## Calculation of maximum shift of a host atom and outward shift of the neighbours for phosphorus vacancies

In the table, calculated values of the maximum shift of a host atom and outward shift of the neighbours are given for 15 phosphorus vacancies. The calculations were performed with VASP at the PBEsol level.

```
crystal      crystal structure                                                                  defect  max. shift of a host atom (Å)  mean outward shift of neighbours (Å)
In4Sb2AsP                  R3m                                             P vacancy, cell of 31 atoms                          1.244                                 -0.30
Ga3SbP2                  I-4m2                                             P vacancy, cell of 29 atoms                          0.708                                 -0.36
GaP                       R-3m  P vacancy, +0.75% biaxial strain in the (0001) plane, cell of 27 atoms                          0.454                                 -0.23
Al3In3As2P4                 Cm                               P vacancy (site 3 of 4), cell of 35 atoms                          0.428                                 -0.23
AlIn4P5                    R3m                               P vacancy (site 3 of 5), cell of 29 atoms                          0.421                                 -0.30
GaIn3AsP3                  R3m                              P vacancy (next to 4 In), cell of 31 atoms                          0.403                                 -0.19
AlGa2In3P6                P3m1                               P vacancy (site 2 of 6), cell of 35 atoms                          0.386                                 -0.28
GaAlP2                     R3m                     P vacancy (next to 1 Al and 3 Ga), cell of 27 atoms                          0.345                                 -0.21
AlP                   wurtzite                                             P vacancy, cell of 35 atoms                          0.316                                 -0.21
AlGa5P6                   P3m1                               P vacancy (site 5 of 6), cell of 35 atoms                          0.299                                 -0.23
InP                zinc blende                                             P vacancy, cell of 31 atoms                          0.248                                 -0.25
In4AsP3                  I-42m                               P vacancy (site 2 of 2), cell of 31 atoms                          0.238                                 -0.23
Al2GaIn2P5               I-4m2                              P vacancy (next to 4 Al), cell of 29 atoms                          0.221                                 -0.20
TaWMo2P4                  Amm2                P vacancy (next to 3 Mo, 2 Ta and 1 W), cell of 23 atoms                          0.060                                  0.01
TiP                   P6_3/mmc                               P vacancy (site 2 of 2), cell of 31 atoms                          0.046                                  0.03
```

Crystals with a larger outward shift of the neighbours tend to have a smaller maximum shift of a host atom. A departure from this tendency is seen for the P vacancy in GaIn3AsP3 and the P vacancy in In4AsP3. Although the outward shift of the neighbours of the P vacancy in GaIn3AsP3 (-0.19 Å) is larger than that of the P vacancy in In4AsP3 (-0.23 Å), its maximum shift of a host atom is larger, at 0.403 Å against 0.238 Å. For the 4 entries that contain arsenic, the maximum shift of a host atom averages 0.578 Å. The remaining entries average 0.319 Å.